Band gap and formation energy of crystals that contain strontium

The band gap and formation energy of 17 crystals that contain strontium follow. They were calculated with VASP 6.6.1, using PBEsol.

| crystal | structure | band gap (eV) | formation energy (eV/atom) |
|---|---|---|---|
| Sr2FeSeO6 | Fm-3m | 0.000 | -1.8939 |
| Sr2HfTiO6 | I4/m | 2.718 | -3.3870 |
| BaSrBi | Imm2 | 0.000 | -0.7982 |
| SrPd3Pt2 | Cmmm | 0.000 | -0.4393 |
| Sr6SnO8 | Fm-3m | 2.409 | -2.6599 |
| Sr3AsN | Pnma | 0.682 | -0.9645 |
| Sr2SbCl | P3m1 | 1.188 | -1.5342 |
| SrPt2PbO6 | P-6m2 | 0.934 | -1.1241 |
| BaSrTiSnO6 | P4mm | 1.868 | -2.7739 |
| SrRh2P2 | I4/mmm | 0.000 | -0.9922 |
| SrSn2PbO6 | I-42m | 1.533 | -1.9185 |
| Sr2MgWSe6 | I4/m | 0.000 | -0.9961 |
| SrTiFe2O6 | R32 | 0.000 | -2.0361 |
| Ba2SrCl6 | P-62m | 4.244 | -2.6053 |
| Sr2AuP | Heusler | 0.487 | -0.8869 |
| Sr2SiGeO6 | Fm-3m | 1.287 | -2.6358 |
| SrCa6Sn | P4/mmm | 0.000 | -0.1855 |

There is a negative tendency. Where the band gap is larger, the formation energy is mostly lower. An exception: Sr3AsN has a larger band gap than Sr2FeSeO6 (0.682 eV against 0.000 eV). Its formation energy is higher all the same (-0.9645 eV/atom against -1.8939 eV/atom). SrPt2PbO6 and SrTiFe2O6 form a further exception. With 0.934 eV, SrPt2PbO6 has a larger band gap than SrTiFe2O6 with 0.000 eV. But the formation energy of SrPt2PbO6 is higher: -1.1241 eV/atom for SrPt2PbO6, -2.0361 eV/atom for SrTiFe2O6. Of the crystals listed, 3 contain barium. Mean band gap: 2.037 eV. Mean for the remainder: 0.803 eV.

Not every crystal here has been made. Calculations of this kind cannot tell which ones can be.